**Debye temperature and formation energy for a set of crystals of space group Pmm2**

The Debye temperature and formation energy listed here for 7 crystals of space group Pmm2 are calculated values (MACE-MPA-0, MACE). The mean atomic mass is not a calculated result but follows from the formula.

| crystal | elastic Debye temperature (K) | formation energy (eV/atom) | mean atomic mass (u) |
|---|---|---|---|
| BaSn2PbO6 | 416.5 | −1.930 | 68 |
| ZrTi2NbSi8 | 613.6 | −0.550 | 42 |
| MnCo7 | 460.8 | 0.025 | 58 |
| HfTi2NbN4 | 568.0 | −1.581 | 53 |
| BaSrZrTiO6 | 498.9 | −3.309 | 46 |
| MnCoNi6 | 460.9 | −0.038 | 58 |
| HfAg5Sn2 | 157.4 | −0.029 | 119 |

On the whole, the Debye temperature is lower for crystals whose mean atomic mass is higher. Not every pair fits. Although the mean atomic mass of HfTi2NbN4 is higher than that of BaSrZrTiO6 (53 u, 46 u), its Debye temperature, 568.0 K, is higher than the 498.9 K of BaSrZrTiO6. The 3 crystals that contain titanium have a mean Debye temperature of 560.2 K, the others one of 373.9 K.